### Volume per atom, bulk modulus and cohesive energy of crystals with the zinc-blende structure

For 13 crystals with the zinc-blende structure, we calculated the volume per atom, bulk modulus and cohesive energy with AFQMC, running the unnamed code. Here is what came out. Unlike the other columns, the mean atomic mass comes straight from the formula rather than from the calculations.

| crystal | volume per atom (Å³) | mean atomic mass (u) | bulk modulus (GPa) | cohesive energy (eV/atom) |
|---|---|---|---|---|
| GaAs | 22.588 | 72 | 84.1 | 3.391 |
| InP | 25.243 | 73 | 76.9 | 3.390 |
| AlN | 10.537 | 20 | 208.8 | 5.803 |
| BAs | 13.634 | 43 | 142.1 | 4.626 |
| MgSe | 26.049 | 52 | 52.6 | 3.585 |
| SnC | 15.892 | 65 | 143.5 | 4.809 |
| SiGe | 21.139 | 50 | 93.8 | 4.368 |
| MgO | 11.951 | 20 | 131.8 | 5.026 |
| GeC | 11.930 | 42 | 193.0 | 5.463 |
| BP | 11.634 | 21 | 169.6 | 5.263 |
| CdSe | 28.090 | 96 | 57.9 | 2.590 |
| BN | 5.870 | 12 | 389.4 | 6.780 |
| BeO | 6.943 | 13 | 225.4 | 6.168 |

At the top end of the volume per atom column is CdSe (28.090 Å³), and at the bottom end is BN (5.870 Å³). On the whole, the cohesive energy goes down as the volume per atom goes up, although some crystals may not fit the trend. MgSe and GaAs go against this. The volume per atom of MgSe is larger (26.049 Å³ versus 22.588 Å³), but its cohesive energy, 3.585 eV/atom, is higher than the 3.391 eV/atom of GaAs. For the 3 crystals that contain boron, the volume per atom comes to 10.379 Å³ on average, against 18.036 Å³ for the remaining ones.